Table of band gap, electron affinity and ionisation energy for films that contain selenium

We calculate the band gap, electron affinity and ionisation energy of 11 films that contain selenium with LDA, using VASP 6.6.1, and collect the results in the table below. The crystal structures were relaxed with PBEsol before these calculations.

```
crystal          crystal structure    film  band gap (eV)  electron affinity (eV)  ionisation energy (eV)
RbLiSe(100)                 P4/nmm  11.4 Å           1.94                     2.3                    4.21
GePbSeS(110)                Pmn2_1   7.6 Å           0.60                     3.9                    4.50
Pb2SeS(100)                 Pmn2_1   6.4 Å           0.47                     4.2                    4.72
Ge3TeSeS(010)                   Cm   9.9 Å           0.58                     4.4                    4.97
Pb5Te2Se3(100)                C2/m  12.7 Å           0.88                     4.2                    5.03
Ge2SnSe3(010)                   Cm   4.0 Å           0.99                     4.1                    5.10
ZnCd2SeS2(100)               I-4m2   6.1 Å           1.44                     4.4                    5.81
AlAgSeS(010)                    Cc   8.2 Å           1.74                     4.2                    5.97
MgZnSe2(11-20)                P3m1   6.1 Å           2.38                     3.8                    6.16
Zn5Se2S3(11-20)                R3m   7.7 Å           2.27                     3.9                    6.18
Zn2SeS(11-20)                 P3m1   3.9 Å           2.85                     3.5                    6.35
```

As the band gap rises, the electron affinity tends to fall. Compare AlAgSeS(010) and GePbSeS(110): the band gap is 1.74 eV for AlAgSeS(010) and 0.60 eV for GePbSeS(110), while the electron affinity is 4.2 eV and 3.9 eV. So AlAgSeS(010) has the larger band gap but a larger electron affinity.